Crystals of space group Imm2: effective electron mass and band gap

Using CP2K and the LDA method, we computed the effective electron mass and band gap for 17 crystals of space group Imm2, and the table gathers them in one place. The crystal structures used here had been relaxed beforehand with a different method, PBEsol. One column is different in kind: the mean atomic mass is simply worked out from the formula of each crystal.

| crystal | electron mass (mₑ) | band gap (eV) | mean atomic mass (u) |
|---|---|---|---|
| AlGaInAs3 | 0.027 | 0.321 | 72.72 |
| Mg2Hg3Te5 | 0.034 | 0.315 | 128.84 |
| Zn3CdHgSe5 | 0.036 | 0.308 | 90.40 |
| Al3In2As5 | 0.059 | 0.777 | 68.52 |
| MgZnHgTe3 | 0.062 | 0.684 | 112.18 |
| Zn6CdO7 | 0.075 | 0.332 | 44.05 |
| ZnCd3SeS3 | 0.090 | 0.802 | 72.22 |
| Zn5TeSeS3 | 0.116 | 1.000 | 62.97 |
| AlGa2In2N5 | 0.125 | 0.927 | 46.61 |
| YAlInN3 | 0.172 | 1.359 | 45.45 |
| Si2GeSn3N8 | 0.194 | 1.019 | 42.64 |
| Si4GeSn | 0.277 | 0.321 | 50.61 |
| Mg2Zn2SiGeO8 | 0.302 | 2.392 | 29.15 |
| Sc3AlInN5 | 0.316 | 0.719 | 34.67 |
| Al3Sb2P | 0.367 | 0.831 | 59.24 |
| ScAlInN3 | 0.515 | 1.795 | 38.13 |
| AlInCu2O4 | 0.533 | 0.920 | 41.61 |

The effective electron mass ranges from 0.027 mₑ for AlGaInAs3 up to 0.533 mₑ for AlInCu2O4. As a rule of thumb, the effective electron mass runs against the mean atomic mass here. A crystal whose mean atomic mass is higher mostly has an effective electron mass that is smaller. The tendency does not hold everywhere. Compared with Zn6CdO7, Al3Sb2P has a higher mean atomic mass (59.24 u against 44.05 u) but a larger effective electron mass (0.367 mₑ against 0.075 mₑ).

With LDA, calculated band gaps usually come out smaller than those found in measurements.